For 11 crystals that contain silicon we give the Fermi velocity, maximum zone-centre phonon frequency without LO shift and mean nearest-neighbour distance. All values were computed with PBE using Quantum ESPRESSO 7.5.

```
crystal,mean Fermi velocity (×10⁵ m/s),"max. phonon at Γ, no LO shift (cm⁻¹)",mean nearest-neighbour distance (Å)
SiGe (rock salt),13.82,192,2.62
InSi (rock salt),12.00,199,2.82
FeNi2Si (Heusler),3.69,276,2.45
PdPtSi (half-Heusler),6.20,312,2.48
MnSi (CsCl type),3.92,340,2.42
LuSi2 (P6/mmm),6.94,405,2.58
CoRuSi2 (P4/mmm),3.77,448,2.46
WMoSiN (Pmm2),3.69,509,2.28
MoSiC2 (P-4m2),3.79,702,1.95
SiTeH2 (P4/mmm),8.97,1194,1.97
SiH2Se (P4/mmm),6.48,1356,1.87
```

The extremes of maximum zone-centre phonon frequency without LO shift are SiH2Se with 1356 cm⁻¹ and SiGe with 192 cm⁻¹. There is a general tendency for the mean nearest-neighbour distance to decrease as the maximum zone-centre phonon frequency without LO shift increases. The tendency does not hold for LuSi2 and FeNi2Si. Although LuSi2 has the higher maximum zone-centre phonon frequency without LO shift of the two (405 cm⁻¹, 276 cm⁻¹), its mean nearest-neighbour distance of 2.58 Å is larger than the 2.45 Å of FeNi2Si. The tendency also fails for CoRuSi2 and MnSi. Although CoRuSi2 has the higher maximum zone-centre phonon frequency without LO shift of the two (448 cm⁻¹, against 340 cm⁻¹ for MnSi), its mean nearest-neighbour distance is larger: 2.46 Å as opposed to 2.42 Å.